The following table reports calculated refractive index and density for 12 crystals that contain strontium, obtained with PBEsol in the unnamed code.

```
crystal            structure  long-wavelength refractive index  density (g/cm³)
KSrCO3F                P-6m2                             1.541            3.078
SrAl2Ge2O8               P-3                             1.678            3.628
CsSrI3      cubic perovskite                             1.810            3.937
BaSr3O8                 Immm                             1.859            5.122
SrMgC4                  Cmmm                             1.936            2.661
SrO                rock salt                             1.967            5.120
Ba2Sr2CaO5                Cm                             2.023            5.340
Sr2ScNbO6              Fm-3m                             2.227            5.192
BaSrTi2O6                 Cm                             2.473            5.657
BaSr3Te4               Pm-3m                             2.497            5.021
Ba3SrTe4               Pm-3m                             2.501            5.175
SrTi2PbO6               Pmm2                             2.572            6.667
```

For the majority of entries, a crystal whose refractive index is higher than that of another also has a higher density. For BaSr3Te4 and Ba2Sr2CaO5 the trend is reversed: BaSr3Te4 has the higher refractive index of the two (2.497 against 2.023), while its density is lower (5.021 g/cm³ against 5.340 g/cm³).

The density ranges from 2.661 g/cm³ for SrMgC4 to 6.667 g/cm³ for SrTi2PbO6. SrMgC4 and SrO have nearly the same refractive index (1.936 and 1.967) but clearly different values of the density (2.661 g/cm³ and 5.120 g/cm³).